**Computed density and maximum zone-centre phonon frequency without LO shift for a set of crystals that contain gold**

This table gives density and maximum zone-centre phonon frequency without LO shift for 11 crystals that contain gold. The values are not measured. They were calculated with MACE-MPA-0, using MACE.

| crystal | structure | density (g/cm³) | max. phonon at Γ, no LO shift (cm⁻¹) |
|---|---|---|---|
| Cu3Au | Cu3Au type | 11.83 | 202.21 |
| Mn6AuIr | P-6m2 | 11.69 | 199.74 |
| InAu7O4 | C2/m | 11.39 | 499.14 |
| Cd2AgAu | Heusler | 11.37 | 117.03 |
| AgAuBi8 | C222 | 10.77 | 99.48 |
| AlCu2Au | Heusler | 10.32 | 230.59 |
| Au2PdSn2Sb | P-4m2 | 9.99 | 136.20 |
| Au2GeP2 | Cmcm | 8.72 | 492.75 |
| CaAuAs | P6_3/mmc | 7.60 | 181.91 |
| BeAu4Se6 | R-3m | 7.17 | 236.04 |
| K2MnAuCl6 | P-3m1 | 3.23 | 239.56 |

Among these crystals, the density ranges from 3.23 g/cm³ for K2MnAuCl6 to 11.83 g/cm³ for Cu3Au. In this table, the maximum zone-centre phonon frequency without LO shift and the density show no clear relation.